For this exercise we take 14 crystals of space group R-3m and tabulate their volume per atom and density, values that were calculated with PBE using VASP. The mean atomic mass is fixed by the formula, so it is not among the calculated results.

| crystal | volume per atom (Å³) | mean atomic mass (u) | density (g/cm³) |
|---|---|---|---|
| La2AsN | 23.6 | 91.7 | 6.4 |
| RbH2 | 21.2 | 29.2 | 2.3 |
| NbN2 | 13.1 | 40.3 | 5.1 |
| ErSc2Sb3 | 27.9 | 103.7 | 6.2 |
| Li3V3Sb2 | 15.6 | 52.1 | 5.6 |
| Ga3Bi2N3 | 24.2 | 83.6 | 5.7 |
| SmTa3Cl2 | 24.4 | 127.4 | 8.6 |
| AgSi | 16.7 | 68.0 | 6.8 |
| TiIrSi4 | 15.9 | 58.7 | 6.1 |
| BeF3 | 15.8 | 16.5 | 1.7 |
| GaSb3 | 38.0 | 108.8 | 4.8 |
| LiCoO2 | 8.2 | 24.5 | 5.0 |
| SiO2 | 10.6 | 20.0 | 3.1 |
| Na4AgS3 | 21.2 | 37.0 | 2.9 |

Of all the crystals in the table, SmTa3Cl2 has the highest density, 8.6 g/cm³, and BeF3 the lowest, 1.7 g/cm³. The density and the mean atomic mass tend to rise together: where the density is higher, the mean atomic mass is usually higher too.

One exception is TiIrSi4 compared with GaSb3. Its density of 6.1 g/cm³ exceeds the 4.8 g/cm³ of GaSb3, while its mean atomic mass of 58.7 u is lower than the 108.8 u of GaSb3. Comparing the volumes per atom settles the question. For GaSb3 it is 38.0 Å³, for TiIrSi4 it is 15.9 Å³. Density is the mean atomic mass divided by this volume, so although the atoms of GaSb3 are heavier, the greater room they occupy makes GaSb3 the less dense of the two.